Listed below are the shear modulus and elastic constant C11 of 14 crystals that contain yttrium. All values were calculated with MACE-MPA-0 using MACE.

```
crystal    structure  shear modulus (GPa)  C11 (GPa)
YAgO2          P-6m2                 18.9     110.94
YBi2ClO4      P4/mmm                 26.9     161.80
BaYAg2O5      P4/mmm                 27.7     225.84
LuYBiSb          R3m                 32.1      96.98
YTaZnRe        F-43m                 42.0     192.02
Y2GaTlO6          R3                 48.1     230.98
YTaCu2Si4       P4mm                 68.9     184.16
YAlO3             R3                 72.1     301.88
LuYSc2O6          R3                 75.9     286.01
YTiAl2O6          R3                 82.7     325.55
LaYTi2O6       Fm-3m                 83.6     366.15
KYHf2O6       P4/mmm                 84.2     303.00
YSc2GaN4        R-3m                 97.5     326.35
LuY2N3         P-3m1                123.8     324.34
```

- Where the elastic constant C11 is higher, the shear modulus is usually higher too.
- LaYTi2O6 does not follow this tendency. Compared with LuY2N3, it has the higher elastic constant C11 (366.15 GPa against 324.34 GPa), but the lower shear modulus (83.6 GPa against 123.8 GPa).
- LuY2N3 has the highest shear modulus of the table, 123.8 GPa, and YAgO2 the lowest, 18.9 GPa.